# Table of ionisation energy and minimum direct gap for films with (110) faces

For each of 8 films with (110) faces, the file records the ionisation energy and minimum direct gap as calculated with SCAN using VASP 6.6.1. The crystal structures had been relaxed beforehand with PBEsol, not with the method used for these calculations.

```
crystal         crystal structure                     film  ionisation energy (eV)  minimum direct gap (eV)
SrSnS2(110)                     –   8 Å, Sn at the surface                   5.398                     1.31
AlSb(110)             zinc blende                    4.4 Å                   5.330                     1.78
NaBS2(110)                 P2_1/c                    8.5 Å                   5.319                     2.41
BAs(110)              zinc blende                   21.9 Å                   5.264                     1.76
InAs(110)                       –  11 Å, As at the surface                   5.041                     0.86
SrCaS2(110)                     –   8 Å, Ca at the surface                   4.832                     2.93
ScAlGaN3(110)                I4mm                    8.6 Å                   4.274                     1.91
Sc2AlGaN4(110)             P4/mmm                    4.3 Å                   3.807                     0.70
```

Of the crystals listed, Sc2AlGaN4(110) has the smallest minimum direct gap (0.70 eV) and SrCaS2(110) the largest (2.93 eV). Across these entries, ionisation energy does not follow minimum direct gap in any obvious way. Of the crystals in the table, 3 contain sulfur. Their mean minimum direct gap is 2.22 eV, whereas the others average 1.40 eV.